The table lists the work function and density of states near the Fermi level of 9 films with (11-20) faces, calculated with PBEsol in SIESTA. The geometries come from an earlier relaxation with PBE.

| crystal | crystal structure | film | work function (eV) | DOS within 0.2 eV of the Fermi level (states/eV per atom) |
|---|---|---|---|---|
| CoCuSi4(11-20) | R-3m | 5.8 Å | 4.9 | 0.5 |
| RuMo(11-20) | R-3m | 8.3 Å | 4.0 | 1.1 |
| NbP(11-20) | WC type | 10.0 Å | 3.9 | 0.6 |
| Al3Cu(11-20) | R-3m | 8.5 Å | 3.8 | 0.3 |
| HfWN2(11-20) | P-6m2 | 8.9 Å | 3.8 | 0.5 |
| LaYSb2(11-20) | R-3m | 6.8 Å | 3.4 | 0.6 |
| TiAl(11-20) | WC type | 5.8 Å | 3.1 | 0.7 |
| ZrHfCN(11-20) | R3m | 4.9 Å | 3.0 | 0.4 |
| LaI(11-20) | NiAs type | 9.9 Å | 2.2 | 0.8 |

The highest density of states near the Fermi level in the table belongs to RuMo(11-20) (1.1 states/eV per atom), the lowest to Al3Cu(11-20) (0.3 states/eV per atom). No clear relation between density of states near the Fermi level and work function is apparent in this table.